# Crystals that contain silicon: elastic constant C12, Young's modulus and elastic constant C13

Here we have calculated the elastic constant C12, Young's modulus and elastic constant C13 for 17 crystals that contain silicon, using GFN1-xTB as the method and tblite as the program, and collected the results in a table.

| crystal | structure | C12 (GPa) | Young's modulus (GPa) | C13 (GPa) |
|---|---|---|---|---|
| Si4GeSnC4 | P3m1 | 84.52 | 208 | 84.03 |
| Si4Ge3Sn5 | P3m1 | 42.55 | 60 | 44.09 |
| Si5Sn3 | R3m | 44.15 | 69 | 46.36 |
| Si4Ge7Sn3 | R3m | 47.23 | 75 | 42.43 |
| TaSi5C6 | P31m | 141.40 | 213 | 112.84 |
| SiC4 | R-3m | 125.29 | 589 | 166.15 |
| Si4Ge7Sn | P3m1 | 56.96 | 71 | 42.85 |
| Si4Ge5Sn | R3m | 49.18 | 86 | 43.71 |
| Si2GeSn | P31m | 57.05 | 84 | 47.24 |
| Si2PbN4 | R3m | 86.46 | 275 | 82.71 |
| Si2Ge3Sn | I-4m2 | 40.64 | 83 | 57.52 |
| Si3Sn13 | P3m1 | 51.15 | 51 | 47.54 |
| Si5Ge7 | P3 | 52.80 | 95 | 40.55 |
| Si2Ge | P3m1 | 52.53 | 107 | 45.32 |
| SiGe6Sn3 | R3m | 51.81 | 65 | 45.27 |
| Si3Ge3SnC | R3m | 61.86 | 73 | 73.24 |
| Si4Ge2PbC3 | I-4m2 | 60.31 | 166 | 89.43 |

Of all the crystals listed, SiC4 has the highest Young's modulus (589 GPa) and Si3Sn13 the lowest (51 GPa). The elastic constant C12 and the Young's modulus generally go up together here: where the elastic constant C12 is higher, the Young's modulus is usually higher too. The comparison of Si4Ge7Sn with Si4Ge5Sn goes against the trend. Although Si4Ge7Sn has the higher elastic constant C12 of the two, 56.96 GPa rather than 49.18 GPa, its Young's modulus is lower: 71 GPa against 86 GPa. Averaged over the 11 crystals that contain tin, the Young's modulus is 84 GPa. For all the other crystals, the average is 241 GPa.